**Table of net spin moment per atom and density of states near the Fermi level for crystals that contain ruthenium**

The table below lists the net spin moment per atom and density of states near the Fermi level I have calculated so far for 9 crystals that contain ruthenium, using SCAN in VASP 6.6.1. I list the mean atomic mass for reference. It comes from the chemical formula, not from the calculations.

```
crystal,structure,mean atomic mass (u),net moment per atom (μB),DOS within 0.2 eV of the Fermi level (states/eV per atom)
AgRu,WC type,104.47,0.625,0.8
CdNi2Ru,Heusler,82.72,0.721,1.0
CoRu,CsCl type,80.00,1.240,1.2
FeRu,CsCl type,78.46,1.845,1.3
TaRuC2,P4/mmm,76.51,0.203,0.5
Hf2RuSiN4,Pmmm,67.77,0.184,0.2
BaRuO3,cubic perovskite,57.28,0.411,0.3
Sr2HfRuO6,I4/m,55.08,0.000,0.7
Sr2HfRuO6,P4/mmm,55.08,0.200,0.2
```

- Broadly, a crystal with a higher density of states near the Fermi level also has a larger net spin moment per atom in these results.
- The trend does not hold for Sr2HfRuO6 (I4/m) and BaRuO3. Although the density of states near the Fermi level of Sr2HfRuO6 (I4/m) is higher (0.7 states/eV per atom compared with 0.3 states/eV per atom), its net spin moment per atom of 0.000 μB is smaller than the 0.411 μB of BaRuO3.
- For the 3 entries that contain hafnium, I get a mean density of states near the Fermi level of 0.4 states/eV per atom. The other crystals give a mean of 0.8 states/eV per atom.